Calculations with r2SCAN in VASP give the maximum atomic spin moment, density of states near the Fermi level and degree of spin polarisation near the Fermi level listed below for 11 crystals of two elements. Prior to the calculations, each crystal structure had been relaxed with PBE.

```
crystal            max. spin moment of an atom (μB)  DOS within 0.2 eV of the Fermi level (states/eV per atom)  degree of spin polarisation (%)
MnAu2 (I4/mmm)                                 4.12                                                       0.32                               16
Mn2As (P4/nmm)                                 3.60                                                       0.68                               21
Fe4Ni (R-3m)                                   2.90                                                       0.63                               59
MnAl (P4/mmm)                                  2.74                                                       0.51                               48
AlFe3 (Fm-3m)                                  2.58                                                       0.95                               64
Co2Rh (CdI2 type)                              2.03                                                       1.05                               68
Co2Ir (CdI2 type)                              2.03                                                       1.00                               67
Co3Ir (R-3m)                                   2.01                                                       0.90                               65
Co2Cu (I4/mmm)                                 1.82                                                       0.75                               63
Ni5Pt (Pmmm)                                   0.81                                                       1.24                               73
NiRu (P3m1)                                    0.66                                                       1.32                               19
```

The table shows a tendency for the density of states near the Fermi level to be lower in crystals whose maximum atomic spin moment is larger. An exception is found in Co2Rh and Co2Cu: although the maximum atomic spin moment of Co2Rh is larger (2.03 μB against 1.82 μB), its density of states near the Fermi level is higher than that of Co2Cu (1.05 states/eV per atom against 0.75 states/eV per atom). A further exception is Mn2As. Its maximum atomic spin moment of 3.60 μB is larger than the 2.74 μB of MnAl, yet its density of states near the Fermi level, 0.68 states/eV per atom, is higher than that of MnAl (0.51 states/eV per atom).